## Computed minimum direct gaps for crystals that contain germanium

Below: minimum direct gaps for 11 crystals that contain germanium, as calculated with HSE06@PBE in GPAW. The calculations started from structures already relaxed with r2SCAN. Unlike the other columns, the mean atomic mass followed directly from the formula.

```
crystal          minimum direct gap (eV)  mean atomic mass (u)
Cs2GeF6 (Fm-3m)                      8.7                    50
GeSnTe2 (R-3m)                       0.5                   112
ZnGe2SnO7 (C2)                       4.2                    40
Ge5SnN8 (R-3m)                       2.5                    42
Si5Ge7 (R3)                          0.9                    54
Li4GeCO6 (C2)                        6.4                    17
CsKGeH6O6 (R3)                       5.9                    23
CsGeF3 (R3c)                         5.4                    53
Si2Ge3Sn (Imm2)                      1.2                    65
Ge2SnTe3 (Immm)                      0.3                   108
KAgGeS3 (P2_1)                       3.1                    53
```

The largest minimum direct gap in the table was found for Cs2GeF6, at 8.7 eV. The smallest minimum direct gap was that of Ge2SnTe3, at 0.3 eV. Crystals with a higher mean atomic mass mostly had a smaller minimum direct gap. One case ran the other way: CsGeF3, with the higher mean atomic mass (53 u against 42 u for Ge5SnN8), had a minimum direct gap of 5.4 eV, larger than the 2.5 eV of Ge5SnN8. Mean minimum direct gap: 6.7 eV for the 3 crystals that contain caesium, 2.4 eV for the others.